## Table of density of states near the Fermi level and work function for films that contain titanium

The following table contains the calculated density of states near the Fermi level and work function for 10 films that contain titanium. All values were obtained with MS2 in GPAW. Before the properties were calculated, each structure had been relaxed at the PBEsol level.

```
crystal,crystal structure,film,DOS within 0.2 eV of the Fermi level (states/eV per atom),work function (eV)
TiTaSi2(11-20),P-6m2,7.3 Å,0.70,3.60
TiGe2(100),Fddd,6.2 Å,0.77,4.05
TiSiGe(100),Fdd2,7.3 Å,0.72,3.98
TiO(11-20),–,"8 Å, Ti at the surface",0.69,3.96
Ti2SnO3(11-20),–,"8 Å, Sn at the surface",0.47,3.85
TiMo(010),Cmmm,13.9 Å,1.11,4.75
TiSe(100),–,"10 Å, Se at the surface",0.76,4.75
TiSi2(001),Fddd,8.5 Å,0.72,3.68
Ti3Se2S(100),–,"10 Å, S at the surface",0.77,4.73
HfTiGe2(010),Amm2,5.7 Å,0.80,4.11
```

The density of states near the Fermi level ranged from 0.47 states/eV per atom for Ti2SnO3(11-20) to 1.11 states/eV per atom for TiMo(010). A tendency was seen for the work function to be larger in crystals with a higher density of states near the Fermi level.

Compared with TiSe(100), HfTiGe2(010) had a higher density of states near the Fermi level (0.80 states/eV per atom against 0.76 states/eV per atom) but a smaller work function (4.11 eV against 4.75 eV), contrary to the trend. A further exception was found for TiTaSi2(11-20) and Ti2SnO3(11-20). Although the density of states near the Fermi level of TiTaSi2(11-20) was higher (0.70 states/eV per atom vs. 0.47 states/eV per atom), its work function of 3.60 eV was smaller than the 3.85 eV of Ti2SnO3(11-20).